For 12 crystals of space group P4/mmm I calculated the Poisson's ratio, volume per atom and longitudinal speed of sound with PET-OMat-S, using UPET. The results are in the table.

```
crystal,Poisson's ratio,volume per atom (Å³),longitudinal speed of sound (km/s)
Zn2AuRe,0.4059,15.3,3.7
Mn2CdSi,0.3863,14.0,4.5
Co2AgIr,0.3267,13.7,4.6
MnGa2Cu,0.3172,13.5,4.7
Ta2Al5Rh,0.3047,16.0,5.4
NbRu,0.3988,16.1,5.4
Ti2Ru3W,0.3023,14.7,5.9
Mn4Co3Pd,0.3282,12.5,5.9
Ti2VSi,0.3683,14.7,6.3
ZrHfN2,0.2736,11.9,6.4
K2NbBiO6,0.1911,14.4,6.4
MnAlCo2,0.2758,11.5,6.6
```

The Poisson's ratio and the longitudinal speed of sound tended to move in opposite directions: where the Poisson's ratio was higher, the longitudinal speed of sound was mostly lower. This did not hold for Ti2VSi compared with Ta2Al5Rh. With a higher Poisson's ratio of 0.3683 against 0.3047, Ti2VSi still had a higher longitudinal speed of sound, 6.3 km/s against 5.4 km/s. The Poisson's ratio ranged from 0.1911 for K2NbBiO6 up to 0.4059 for Zn2AuRe.